Using PBE as implemented in VASP, the formation energy and mean nearest-neighbour distance were computed for 13 crystals of four elements. The table summarizes these values. The mean atomic mass is not a result of the calculations. It follows directly from the chemical formula.

| crystal | structure | formation energy (eV/atom) | mean nearest-neighbour distance (Å) | mean atomic mass (u) |
|---|---|---|---|---|
| La2YAl3O9 | Cmmm | -3.2729 | 2.0369 | 39.44 |
| BaCaCl2F2 | R-3m | -2.9294 | 2.7526 | 47.72 |
| Mg2HfSiO6 | R3 | -2.9110 | 1.8954 | 35.12 |
| Sc4SeS2O3 | C2 | -2.4422 | 2.2602 | 37.09 |
| Mg2Zn4Se5S | P3m1 | -0.8837 | 2.4771 | 61.42 |
| Ti2AlMoC2 | P6_3mc | -0.6781 | 2.2211 | 40.45 |
| Ti2CoNiGe2 | Pmn2_1 | -0.6357 | 2.4492 | 59.77 |
| Cd3HgTe2Se2 | P3m1 | -0.4450 | 2.7512 | 118.87 |
| Co2Ni2RuSi10 | R-3m | -0.3998 | 2.3127 | 41.14 |
| CaLuAl4Ge4 | P2/m | -0.3801 | 2.6321 | 61.35 |
| Al2NiPtRu | I4mm | -0.3250 | 2.4961 | 81.76 |
| PtWSe2S2 | Imm2 | -0.3142 | 2.4301 | 100.16 |
| AlGa5As5N | Pm | -0.2850 | 2.3106 | 63.68 |

The mean nearest-neighbour distance ranges from 1.8954 Å for Mg2HfSiO6 to 2.7526 Å for BaCaCl2F2. In general, the mean nearest-neighbour distance is larger where the mean atomic mass is higher, with some exceptions. Not every pair follows this rule. With 100.16 u against 47.72 u, PtWSe2S2 has a higher mean atomic mass than BaCaCl2F2, but its mean nearest-neighbour distance is smaller: 2.4301 Å compared with 2.7526 Å.